Calculated band gaps of crystals that contain selenium

The band gaps shown here for 12 crystals that contain selenium come from LDA calculations run in SIESTA. For the structures, we relied on a prior relaxation with r2SCAN. Unlike the other columns, the mean atomic mass is simply worked out from each formula.

```
crystal     structure  mean atomic mass (u)  band gap (eV)
Pb2TeSe          P4mm                 155.2           0.50
IrSnSe         P2_1/c                 130.0           0.48
Ge2SnTe2Se         Cm                  99.7           0.35
InSe             Pnnm                  96.9           0.80
NiWSe4           P2/c                  93.1           0.00
CuGe2Te2Se       Imm2                  90.5           0.00
Cd5Se2S3        I-4m2                  81.6           0.71
AlGaCdSe4         I-4                  75.0           1.55
Zn4TeSe2S        P3m1                  72.4           0.37
LiSbSe2      I4_1/amd                  71.7           0.00
Mg2InCuSe4         Cm                  67.9           0.00
Zn2Cd2SeS3       P3m1                  66.3           1.15
```

The mean atomic mass doesn't follow the band gap in any obvious pattern across this table. For the 3 crystals that contain cadmium, the mean band gap comes to 1.14 eV. The remaining crystals average 0.28 eV.